### Values of distance to the site's neighbours and change in volume per atom for a set of point defects in crystals that contain arsenic

Below are the distance to the site's neighbours and change in volume per atom of 14 point defects in crystals that contain arsenic. None of these numbers comes from experiment. They were all calculated in the unnamed code at the PBE level.

| crystal | crystal structure | defect | mean distance to neighbours (Å) | change in volume (%) |
|---|---|---|---|---|
| GaIn2SbAs2 | P3m1 | Ge-doped, cell of 36 atoms | 2.70 | 0.57 |
| Al7As5P2 | R3m | Hg-doped, cell of 56 atoms | 2.63 | 0.70 |
| Ga2InAs2P | P3m1 | 25% S | 2.60 | 0.78 |
| AlIn5As6 | Cm | Ge-doped, cell of 24 atoms | 2.62 | 0.24 |
| AlIn5As2P4 | Cm | Pb-doped, cell of 36 atoms | 2.75 | 1.50 |
| Mg3SbAs | Pmm2 | In-doped, cell of 30 atoms | 3.11 | 1.60 |
| In3AsP2 | P3m1 | Sb-doped, cell of 24 atoms | 2.79 | 3.03 |
| Rb3As | P6_3/mmc | Si-doped, cell of 24 atoms | 3.87 | 1.71 |
| Ga3InAs4 | Amm2 | Sn-doped, cell of 32 atoms | 2.65 | 0.94 |
| Al6As | R-3m | 2.08% Ge | 2.63 | -0.11 |
| ZnSiAs2 | R3m | 7.69% Ga | 2.47 | 0.31 |
| Ga7Sb3As4 | R3 | S-doped, cell of 28 atoms | 2.53 | 0.29 |
| Ga3As2P | P3m1 | 12.5% Bi, +0.5% biaxial strain in the (0001) plane | 2.65 | 1.41 |
| SrPd2As2 | P4/mmm | 8.33% In | 2.76 | 2.76 |

For Si-doped Rb3As the distance to the site's neighbours is 3.87 Å. No crystal in the table goes above that. For ZnSiAs2 with 7.69% Ga it is 2.47 Å, and none goes below. A rough rule holds in this set. A larger change in volume per atom tends to come with a larger distance to the site's neighbours. Treat it as a tendency only. The trend does not hold for every pair. Compare ZnSiAs2 with 7.69% Ga with Al6As with 2.08% Ge. The change in volume per atom of ZnSiAs2 with 7.69% Ga is 0.31 %, that of Al6As with 2.08% Ge is -0.11 %. But the distance to the site's neighbours of ZnSiAs2 with 7.69% Ga is smaller, at 2.47 Å against 2.63 Å.